### Results for crystals that contain cadmium: effective hole mass and band gap

With VASP, the effective hole mass and band gap were computed at the PBE level for 10 crystals that contain cadmium, which are collected in the following table. No calculation is required for the mean atomic mass, which is fixed by the formula.

```
crystal        structure  hole mass (mₑ)  mean atomic mass (u)  band gap (eV)
Cd2SnF6             Cmmm             3.1                 50.84           2.10
MgZn4CdSe2S4        C222             0.4                 57.03           1.59
Zn5Cd2SeS6           R3m             0.4                 58.79           0.68
MgCd3S4            P-43m             0.4                 61.22           1.57
Zn2Cd2SeS3          Fmm2             0.3                 66.34           1.13
Zn2CdTeS2           Imm2             0.5                 72.48           0.50
Mg3Zn2CdTe6         P3m1             0.3                 90.14           1.07
Mg2ZnCdTe4           R3m             0.3                 92.10           1.11
Zn2CdSnTe2Se2       Cmm2             0.6                 96.88           0.39
CdPb4Te4Se           R3m             0.3                153.06           0.71
```

The largest band gap in the table is found for Cd2SnF6 (2.10 eV), the smallest for Zn2CdSnTe2Se2 (0.39 eV). The band gap and the mean atomic mass largely run in opposite directions: the higher the mean atomic mass, the smaller the band gap in most cases. One deviation is found for Mg2ZnCdTe4 and Zn5Cd2SeS6. The mean atomic mass is 92.10 u for Mg2ZnCdTe4 and 58.79 u for Zn5Cd2SeS6, while the band gap is 1.11 eV and 0.68 eV, so the band gap of Mg2ZnCdTe4 is larger despite its higher mean atomic mass. The average band gap differs between the 5 crystals that contain tellurium (0.76 eV) and the rest of the table (1.41 eV).